Table of minimum direct gaps for crystals that contain magnesium

The table lists the minimum direct gaps of 11 crystals that contain magnesium, calculated with LDA in Quantum ESPRESSO 7.5. The crystal structures were relaxed beforehand with PBEsol, a different method from the one used for these values. The mean atomic mass follows from the chemical formula alone and did not need any calculation.

| crystal | structure | minimum direct gap (eV) | mean atomic mass (u) |
|---|---|---|---|
| MgZnO2 | R3m | 1.65 | 30 |
| MgZnTl2H6 | Fm-3m | 0.66 | 50 |
| MgGeN2 | I-42d | 2.64 | 31 |
| Li2MgTa2O7 | I4/mmm | 2.64 | 43 |
| MgZn2CdO4 | Amm2 | 0.66 | 41 |
| MgTiO3 | R-3 | 3.58 | 24 |
| Mg2Hg3Te5 | Imm2 | 0.21 | 129 |
| MgScGaO4 | R3m | 3.29 | 29 |
| Mg2GeO4 | spinel | 3.23 | 26 |
| Mg4Te3Se | Pm | 1.89 | 70 |
| Mg3Cd5O8 | Pm | 0.51 | 48 |

In most cases, a crystal with a larger minimum direct gap has a lower mean atomic mass. The tendency does not hold for Li2MgTa2O7 and MgZnO2: Li2MgTa2O7 has the larger minimum direct gap, 2.64 eV against 1.65 eV, but a higher mean atomic mass, 43 u against 30 u. Likewise, Mg4Te3Se does not fit the pattern when set beside MgZn2CdO4. Its minimum direct gap is larger (1.89 eV against 0.66 eV), yet the mean atomic mass of Mg4Te3Se is higher than that of MgZn2CdO4, 70 u against 41 u. At the top of the range of minimum direct gap is MgTiO3 with 3.58 eV. At the bottom is Mg2Hg3Te5 with 0.21 eV. Grouping the crystals helps here: the 3 that contain zinc have a mean minimum direct gap of 0.99 eV, the rest a mean of 2.25 eV.